# Computed minimum direct gap, lattice parameter a and effective electron mass of crystals of space group Imma

Here is a table of 7 crystals of space group Imma with their minimum direct gap, lattice parameter a and effective electron mass, all calculated with PBEsol in ABINIT.

| crystal | minimum direct gap (eV) | a (Å) | electron mass (mₑ) |
|---|---|---|---|
| SrSnO3 | 1.9 | 5.718 | 0.35 |
| MgGaInO4 | 2.2 | 6.054 | 0.26 |
| SrTiO3 | 2.0 | 5.492 | 0.58 |
| SrZrO3 | 3.7 | 5.793 | 0.62 |
| YAlO3 | 4.4 | 5.188 | 0.78 |
| SrHfO3 | 4.1 | 5.751 | 0.57 |
| MgScGaO4 | 3.4 | 5.987 | 0.35 |

Crystals with a larger lattice parameter a tend to have a smaller effective electron mass, though this is a tendency rather than a strict rule. SrZrO3 and SrSnO3 are a case where the trend breaks. Although SrZrO3 has the larger lattice parameter a, at 5.793 Å versus 5.718 Å, its effective electron mass is larger, at 0.62 mₑ versus 0.35 mₑ. With lattice parameters a of 5.718 Å and 5.751 Å, SrSnO3 and SrHfO3 are very close in lattice parameter a. Their effective electron masses, 0.35 mₑ and 0.57 mₑ, are not.